Listed below are the Fermi velocity, density and density of states near the Fermi level of 13 crystals of space group R3m. All values were obtained from PBE+D3(BJ) calculations in VASP 6.6.1.

| crystal | mean Fermi velocity (×10⁵ m/s) | density (g/cm³) | DOS within 0.2 eV of the Fermi level (states/eV per atom) |
|---|---|---|---|
| NbPCl | 2.7 | 4.323 | 0.829 |
| TaAsBr | 2.1 | 8.615 | 0.962 |
| NbO2 | 2.2 | 5.635 | 0.774 |
| AlAuNCl | 2.1 | 5.902 | 0.524 |
| TaTe2 | 2.7 | 9.436 | 0.868 |
| Ni2TeS | 5.1 | 6.939 | 0.588 |
| NbSbBr | 3.7 | 6.845 | 0.621 |
| BeSiTeC | 6.1 | 4.578 | 0.196 |
| PtTeS | 3.3 | 9.572 | 0.598 |
| TaO2 | 1.8 | 9.479 | 0.908 |
| Ni2TeSe | 4.6 | 7.219 | 0.703 |
| AlAgSeO | 8.0 | 5.721 | 0.296 |
| LaZrBr2 | 1.0 | 5.616 | 1.123 |

A higher Fermi velocity is mostly accompanied by a lower density of states near the Fermi level in this table. Although the Fermi velocity of Ni2TeSe (4.6 ×10⁵ m/s) is higher than that of AlAuNCl (2.1 ×10⁵ m/s), the density of states near the Fermi level of Ni2TeSe (0.703 states/eV per atom) is higher than that of AlAuNCl (0.524 states/eV per atom). Averaged over the 3 crystals that contain tantalum, the density of states near the Fermi level is 0.913 states/eV per atom, while the other crystals give a mean of 0.625 states/eV per atom.